The table below lists the lattice parameter a, shear modulus and longitudinal speed of sound of 9 crystals of space group P-43m that contain sulfur, as calculated with PBE in GPAW 26.7.0.

\begin{tabular}{lrrr}
\hline
crystal & a (Å) & shear modulus (GPa) & longitudinal speed of sound (km/s) \\
\hline
Li3NbS4 & 6.109 & 6.74 & 3.4 \\
Y4P2S3 & 6.428 & 9.86 & 4.4 \\
Hg4Te3S & 6.487 & 11.94 & 2.7 \\
NbAg3S4 & 6.087 & 12.24 & 3.2 \\
Na3Li4AgS4 & 6.153 & 13.53 & 4.8 \\
Hg4TeS3 & 6.167 & 13.69 & 3.0 \\
NbCu3S4 & 5.552 & 24.64 & 4.2 \\
Zn4S3O & 5.236 & 34.12 & 5.4 \\
Zn4SO3 & 4.821 & 37.86 & 5.6 \\
\hline
\end{tabular}

Crystals with a larger lattice parameter a mostly have a lower longitudinal speed of sound. Not every pair fits, however. For Y4P2S3 and NbAg3S4 the lattice parameter a is 6.428 Å and 6.087 Å, and the longitudinal speed of sound is 4.4 km/s and 3.2 km/s, so the larger lattice parameter a here goes with the higher longitudinal speed of sound.

The comparison of Na3Li4AgS4 with NbCu3S4 provides a further case. For Na3Li4AgS4 the lattice parameter a is 6.153 Å, which is larger than the 5.552 Å found for NbCu3S4, and yet the longitudinal speed of sound of Na3Li4AgS4, at 4.8 km/s, is higher than that of NbCu3S4, at 4.2 km/s. Of all the crystals listed, Zn4SO3 has the highest longitudinal speed of sound (5.6 km/s) and Hg4Te3S the lowest (2.7 km/s). With a lattice parameter a of 6.153 Å, Na3Li4AgS4 is very close to Hg4TeS3, at 6.167 Å. The longitudinal speed of sound is another matter: 4.8 km/s for Na3Li4AgS4, 3.0 km/s for Hg4TeS3.